**Computed band gaps for crystals of three elements**

For 14 crystals of three elements I have computed the band gaps with LDA, using GPAW. The results are collected in the table below. The atomic positions and cell shapes are those obtained by an earlier relaxation with PBE. I have included the mean atomic mass for reference. It is taken from the formula, not computed.

| crystal | structure | band gap (eV) | mean atomic mass (u) |
|---|---|---|---|
| GaHO2 | P2_13 | 2.24 | 25.7 |
| AlGaO3 | Pnma | 2.36 | 28.9 |
| GaInN2 | R-3m | 0.24 | 53.1 |
| CdTiO3 | R-3 | 2.81 | 41.7 |
| TiSiGe2 | P-4m2 | 0.00 | 55.3 |
| CaMnO3 | I4/mcm | 0.37 | 28.6 |
| FeCo2Ge | Heusler | 0.00 | 61.6 |
| WMoN2 | P3m1 | 0.00 | 77.0 |
| VGaC2 | P3m1 | 0.45 | 36.2 |
| HfNbC2 | Pmmn | 0.00 | 73.9 |
| In4AsP3 | P-43m | 0.00 | 78.4 |
| LiMn2Se4 | spinel | 0.00 | 61.8 |
| Bi2SeO2 | I4/mmm | 0.27 | 105.8 |
| KSbS2 | C2/c | 1.45 | 56.2 |

Looking down the table, I see that the crystals with a larger band gap mostly show a lower mean atomic mass. Consider Bi2SeO2 and TiSiGe2. The band gap is 0.27 eV for Bi2SeO2 and 0.00 eV for TiSiGe2, so Bi2SeO2 has the larger band gap. Its mean atomic mass, however, is higher: 105.8 u, as against 55.3 u. The 5 crystals that contain oxygen have a mean band gap of 1.61 eV, the others one of 0.24 eV.